# On the change in volume per atom and distance to the site's neighbours of point defects in crystals that contain iron

Calculations with CHGNet 0.3.0 in the chgnet package yield the change in volume per atom and distance to the site's neighbours of 14 point defects in crystals that contain iron, which the table collects.

```json
[
  {"crystal": "FeNi3", "crystal structure": "Cu3Au type", "defect": "25% Ti", "change in volume (%)": 1.83, "mean distance to neighbours (Å)": 2.524},
  {"crystal": "SrFeNO2", "crystal structure": "P4/mmm", "defect": "25% C", "change in volume (%)": 0.64, "mean distance to neighbours (Å)": 1.787},
  {"crystal": "FeCo2Si", "crystal structure": "Heusler", "defect": "Zn-doped, cell of 32 atoms", "change in volume (%)": 0.61, "mean distance to neighbours (Å)": 2.538},
  {"crystal": "FeCo", "crystal structure": "P-3m1", "defect": "12.5% Ni, +1.5% biaxial strain in the (0001) plane", "change in volume (%)": 0.27, "mean distance to neighbours (Å)": 2.487},
  {"crystal": "FeSi", "crystal structure": "P2_13", "defect": "12.5% Co", "change in volume (%)": 0.24, "mean distance to neighbours (Å)": 2.544},
  {"crystal": "Fe2NiPd", "crystal structure": "P4/mmm", "defect": "25% Co", "change in volume (%)": 0.20, "mean distance to neighbours (Å)": 2.606},
  {"crystal": "LiLa2FeO6", "crystal structure": "R-3", "defect": "Mn-doped, cell of 40 atoms", "change in volume (%)": 0.13, "mean distance to neighbours (Å)": 1.917},
  {"crystal": "Fe5SiB2", "crystal structure": "I4/mcm", "defect": "C-doped, cell of 32 atoms", "change in volume (%)": -0.35, "mean distance to neighbours (Å)": 2.092},
  {"crystal": "GaFeCo2", "crystal structure": "Heusler", "defect": "Si-doped, cell of 32 atoms", "change in volume (%)": -0.69, "mean distance to neighbours (Å)": 2.405},
  {"crystal": "FeNiPt", "crystal structure": "P3m1", "defect": "25% Ga", "change in volume (%)": -0.81, "mean distance to neighbours (Å)": 2.651},
  {"crystal": "AlFeBi2O6", "crystal structure": "R3", "defect": "Sn-doped, cell of 40 atoms", "change in volume (%)": -0.82, "mean distance to neighbours (Å)": 2.184},
  {"crystal": "Ga3Fe", "crystal structure": "P4_2/mnm", "defect": "12.5% Mn", "change in volume (%)": -0.92, "mean distance to neighbours (Å)": 2.486},
  {"crystal": "Fe3Pt", "crystal structure": "Cu3Au type", "defect": "16.7% Co", "change in volume (%)": -1.03, "mean distance to neighbours (Å)": 2.635},
  {"crystal": "FeGe", "crystal structure": "P6/mmm", "defect": "16.7% Si", "change in volume (%)": -1.72, "mean distance to neighbours (Å)": 2.491}
]
```

With 1.83 %, FeNi3 with 25% Ti has the largest change in volume per atom of all, while the change in volume per atom of FeGe with 16.7% Si, -1.72 %, is the smallest in the table. Knowing the change in volume per atom of a crystal here says little about its distance to the site's neighbours.